# Calculated mean nearest-neighbour distance and formation energy for crystals that contain molybdenum

The following table covers 13 crystals that contain molybdenum. It shows their calculated mean nearest-neighbour distance and formation energy, obtained with PBE+D3(BJ) in VASP 6.6.1.

| crystal | structure | mean nearest-neighbour distance (Å) | formation energy (eV/atom) |
|---|---|---|---|
| TiWMoS6 | Cm | 2.391 | −1.0467 |
| TiReMo2S8 | Imm2 | 2.388 | −1.0070 |
| Mo4TeSeS6 | P3m1 | 2.440 | −0.8451 |
| ReMo3TeS7 | Cm | 2.420 | −0.7782 |
| ReMo3Se3S5 | Cm | 2.424 | −0.7363 |
| Mo4TeSe5S2 | P3m1 | 2.504 | −0.6870 |
| ReMo3Se8 | Imm2 | 2.520 | −0.5402 |
| Mo3SnSe4S4 | Pmm2 | 2.471 | −0.5393 |
| Mo4Te4Se3S | P3m1 | 2.591 | −0.4774 |
| Mo2Sn2SeS7 | Pm | 2.403 | −0.4309 |
| HfMoTe4 | Pmn2_1 | 2.772 | −0.4108 |
| W2Mo2Te7Se | Pm | 2.693 | −0.2099 |
| Re3MoTe8 | Pm | 2.683 | −0.0373 |

Sorting the rows by mean nearest-neighbour distance reveals a pattern. Crystals whose mean nearest-neighbour distance is larger tend to have a formation energy that is higher, though not in every case. Not every pair fits. Compare Mo4TeSe5S2 (mean nearest-neighbour distance 2.504 Å, formation energy −0.6870 eV/atom) with Mo2Sn2SeS7 (mean nearest-neighbour distance 2.403 Å, formation energy −0.4309 eV/atom). The mean nearest-neighbour distance is larger for Mo4TeSe5S2, and yet the formation energy is lower. Another exception is HfMoTe4 compared with Re3MoTe8. HfMoTe4 has the larger mean nearest-neighbour distance, 2.772 Å against 2.683 Å. Yet its formation energy is lower, −0.4108 eV/atom compared with −0.0373 eV/atom. The mean nearest-neighbour distance is largest for HfMoTe4 (2.772 Å) and smallest for TiReMo2S8 (2.388 Å).